Crystals with the wurtzite structure: Debye temperature, formation energy, lattice parameter c and elastic constant C44

The table below lists the Debye temperature, formation energy, lattice parameter c and elastic constant C44 of 11 crystals with the wurtzite structure. All values were calculated with PET-OMat-S in UPET 0.3.1.

\begin{tabular}{lrrrr}
\hline
crystal & elastic Debye temperature (K) & formation energy (eV/atom) & c (Å) & C44 (GPa) \\
\hline
SiGe & 433.8 & 0.032 & 6.5002 & 44 \\
InAs & 232.0 & -0.232 & 7.1738 & 21 \\
HgS & 167.0 & -0.124 & 6.9181 & 14 \\
AlSb & 278.5 & -0.143 & 7.2164 & 24 \\
InP & 291.3 & -0.230 & 6.9003 & 27 \\
InSb & 189.4 & -0.113 & 7.6739 & 16 \\
SiSn & 306.7 & 0.153 & 7.0401 & 30 \\
CdS & 220.0 & -0.649 & 6.8325 & 16 \\
BSb & 461.8 & 0.389 & 6.1332 & 72 \\
WN & 379.2 & -0.172 & 6.4108 & 65 \\
AlAs & 386.6 & -0.478 & 6.6352 & 34 \\
\hline
\end{tabular}

There is a tendency here: a higher Debye temperature usually goes along with a higher elastic constant C44. The trend is not followed by SiGe and WN. The Debye temperature of SiGe is higher (433.8 K, against 379.2 K for WN), while the elastic constant C44 of SiGe, at 44 GPa, is lower than the 65 GPa of WN.